We calculated the formation energies of 13 crystals of four elements with PBE. The calculations were run in SIESTA, and the results are collected in the table below. The mean atomic mass is not a result of the calculations. It follows directly from the chemical formula.

```
crystal,mean atomic mass (u),formation energy (eV/atom)
CuAgAsS3 (Cc),57,-0.0962
TiTaNbCo9 (P4mm),71,-0.2008
AlGa4Sb3As2 (R3m),82,-0.2183
Ga5Sb2As2P (R3m),77,-0.2481
NiPd2PtGe4 (Pm),95,-0.3697
HfCo2PtSi4 (Pm),75,-0.4408
Li4Co3MoP4 (Amm2),35,-0.6295
Zr2Nb3CN4 (Immm),53,-1.3371
GaInFeO4 (R3m),43,-1.5539
LaGa2BO6 (R32),39,-2.0124
Nb2RuWO8 (Pmmm),50,-2.0604
Ca2VFeO6 (P4/mmm),28,-2.5639
Ba2ZrTiO6 (Amm2),51,-3.3084
```

Broadly, the mean atomic mass follows the formation energy: a higher formation energy mostly goes with a higher mean atomic mass. CuAgAsS3 and NiPd2PtGe4 show an exception. The formation energy is higher for CuAgAsS3 (-0.0962 eV/atom, against -0.3697 eV/atom for NiPd2PtGe4), yet the mean atomic mass of CuAgAsS3 is lower: 57 u against 95 u. Another case that does not follow the tendency involves Li4Co3MoP4 and Ba2ZrTiO6. With -0.6295 eV/atom, the formation energy of Li4Co3MoP4 is higher than the -3.3084 eV/atom of Ba2ZrTiO6, while the mean atomic mass of Li4Co3MoP4 is lower, 35 u against 51 u.